For 13 crystals that contain arsenic, the table gives the formation energy, density of states near the Fermi level and mean nearest-neighbour distance. These values come from calculations with PBE, carried out in VASP. The column for mean atomic mass is determined by the formula alone, not by the calculations.

```
crystal	formation energy (eV/atom)	DOS within 0.2 eV of the Fermi level (states/eV per atom)	mean nearest-neighbour distance (Å)	mean atomic mass (u)
Ti2Ni2As3F3 (R3)	-1.2037	0.7	2.1329	49.49
Ga2SbAsN2 (I-4m2)	0.2685	0.3	2.2174	60.69
AlIn3AsN3 (Pmmm)	0.2688	0.2	2.2377	61.05
NiAs (zinc blende)	0.0373	0.8	2.2936	66.81
Be3InAs2P (P-6m2)	-0.0251	0.3	2.3096	46.10
Ga5As4N (R3m)	-0.1770	0.1	2.3310	66.23
Al2InBAs4 (P3m1)	-0.0874	0.1	2.3713	59.91
Ag2As2Te3S3 (Cm)	0.0289	0.4	2.4768	84.46
VCrAs2 (P-3m1)	-0.3021	0.7	2.5198	63.20
TaAs (P-62m)	0.0733	0.4	2.5387	127.94
Hg2AsF (P-6m2)	-0.4950	0.2	2.6507	123.78
BaCu2As2 (C2/m)	-0.5112	0.5	2.6568	82.85
BaAu4As2 (R-3m)	-0.3208	0.2	2.7579	153.58
```

The largest mean nearest-neighbour distance in the table belongs to BaAu4As2, at 2.7579 Å, and the smallest to Ti2Ni2As3F3, at 2.1329 Å. If we compare the mean nearest-neighbour distance with the mean atomic mass, we find that the two rise together for the most part. One exception is Be3InAs2P compared with Ga2SbAsN2. Although the mean nearest-neighbour distance of Be3InAs2P is larger, at 2.3096 Å against 2.2174 Å, its mean atomic mass of 46.10 u is lower than the 60.69 u of Ga2SbAsN2. Compare VCrAs2 with TaAs. The mean nearest-neighbour distance is almost equal (2.5198 Å against 2.5387 Å), while the mean atomic mass is 63.20 u for the one and 127.94 u for the other.